Table of calculated volumes per atom for crystals that contain boron

Calculations with the unnamed plane-wave code at the LDA level yielded the volumes per atom reported below for 17 crystals that contain boron. The column of mean atomic masses is derived from the formulas and is not a result of the calculations.

```
crystal	volume per atom (Å³)	mean atomic mass (u)
InB3Sb4 (R3m)	20.8	79
Ga4B2Sb5P (P1)	22.2	78
BSb (zinc blende)	17.4	66
FeCoPdPtB4 (Pm)	8.8	57
AlB2As3 (P-6m2)	17.2	46
AlB3As4 (P-6m2)	19.6	45
BAs (zinc blende)	13.2	43
NbV2B3 (I4/mmm)	10.2	38
Co2MoB4 (Immm)	7.9	37
B5Sb3N8 (P3m1)	11.2	33
B2AsN (P-6m2)	12.8	28
AlB3P4 (P-6m2)	17.5	23
BP (wurtzite)	11.3	21
BP (zinc blende)	11.3	21
CrB4 (Immm)	7.1	19
AlB5N6 (P-6m2)	9.9	14
BN (zinc blende)	5.7	12
```

Of all entries, Ga4B2Sb5P shows the largest volume per atom, 22.2 Å³, and BN the smallest, 5.7 Å³. A higher mean atomic mass is mostly found in crystals whose volume per atom is also larger. For AlB3P4 and FeCoPdPtB4 the tendency does not hold. With 17.5 Å³, the volume per atom of AlB3P4 is larger than the 8.8 Å³ of FeCoPdPtB4, yet its mean atomic mass, 23 u, is lower than 57 u. A mean volume per atom of 17.9 Å³ is found for the 4 crystals that contain antimony, against 11.7 Å³ for the remaining crystals. The volume per atom of BSb (17.4 Å³) is close to that of AlB3P4 (17.5 Å³), yet the two differ markedly in mean atomic mass, with 66 u against 23 u.